Band gap and lattice parameter a across crystals of space group P-6m2 that contain tellurium

Band gap and lattice parameter a, calculated with r2SCAN in the unnamed plane-wave code, for 9 crystals of space group P-6m2 that contain tellurium. Values are below. Not computed: mean atomic mass. It is fixed by the formula. These calculations do not show whether all of these crystals can be made. Some exist only on paper.

| crystal | band gap (eV) | a (Å) | mean atomic mass (u) |
|---|---|---|---|
| ScZn2Te3H | 0.0 | 3.9389 | 79.93 |
| Cu2TeSe | 0.0 | 3.9912 | 83.42 |
| ScZn2Te3F | 0.2 | 3.9799 | 82.50 |
| ScZn2Te3Cl | 0.3 | 4.2357 | 84.85 |
| Ca3SiTe | 0.4 | 4.8286 | 55.18 |
| La2BeSb2Te | 0.9 | 4.7854 | 109.66 |
| Pb6TeSe5 | 1.2 | 5.2660 | 147.14 |
| Y2BeAs2Te | 1.2 | 4.3834 | 77.38 |
| La2BeAs2Te | 1.6 | 4.6507 | 94.05 |

Band gap and lattice parameter a tend to rise together here. There are exceptions. Not all pairs follow. For Y2BeAs2Te, band gap is 1.2 eV and lattice parameter a is 4.3834 Å. For Ca3SiTe, band gap is 0.4 eV and lattice parameter a is 4.8286 Å. So the larger band gap comes with the smaller lattice parameter a here. Of these crystals, 3 contain beryllium. Their band gaps average 1.2 eV, against 0.3 eV for the others.